Crystals of space group P-3m1 that contain aluminium compared by density, formation energy and mean nearest-neighbour distance

We calculated the density, formation energy and mean nearest-neighbour distance for 12 crystals of space group P-3m1 that contain aluminium, using r2SCAN in the unnamed code, and collected the results in the table that follows. Unlike the other columns, the mean atomic mass follows from the formula alone.

| crystal | mean atomic mass (u) | density (g/cm³) | formation energy (eV/atom) | mean nearest-neighbour distance (Å) |
|---|---|---|---|---|
| AlGaCu2O4 | 36.0 | 5.75 | -1.890 | 1.8777 |
| Ti4Al2CN | 33.9 | 4.19 | -1.059 | 2.2761 |
| TiTaAlC | 67.0 | 7.90 | -0.733 | 2.3211 |
| AlGa2Co2 | 56.9 | 7.09 | -0.235 | 2.4028 |
| Zr4Al2CN | 55.6 | 5.47 | -0.992 | 2.4602 |
| AlCu2Pt | 87.3 | 10.81 | -0.169 | 2.5755 |
| LaAlSi2 | 55.5 | 4.24 | -0.564 | 2.6442 |
| SrAl2Si2 | 39.6 | 2.90 | -0.360 | 2.6580 |
| Li13Al5 | 12.5 | 1.23 | -0.114 | 2.7108 |
| Al3Ag | 47.2 | 4.82 | 0.015 | 2.8263 |
| LaAl2Sb2 | 87.3 | 5.33 | -0.401 | 2.8522 |
| AlIn2Sb3 | 103.7 | 6.46 | -0.020 | 2.9449 |

If you run down the column, AlIn2Sb3 has the largest mean nearest-neighbour distance at 2.9449 Å, and AlGaCu2O4 has the smallest at 1.8777 Å. Looking across the table, a larger mean nearest-neighbour distance tends to come with a higher formation energy. An exception is LaAlSi2: its mean nearest-neighbour distance is larger than that of AlGa2Co2 (2.6442 Å against 2.4028 Å), yet its formation energy is lower (-0.564 eV/atom against -0.235 eV/atom). Comparing LaAl2Sb2 with AlCu2Pt gives another case that breaks the pattern, since LaAl2Sb2 has the larger mean nearest-neighbour distance, 2.8522 Å compared with 2.5755 Å, and yet its formation energy of -0.401 eV/atom is lower than the -0.169 eV/atom of AlCu2Pt.

These calculations don't tell us whether all of these crystals can actually be made, and some of them exist only on paper.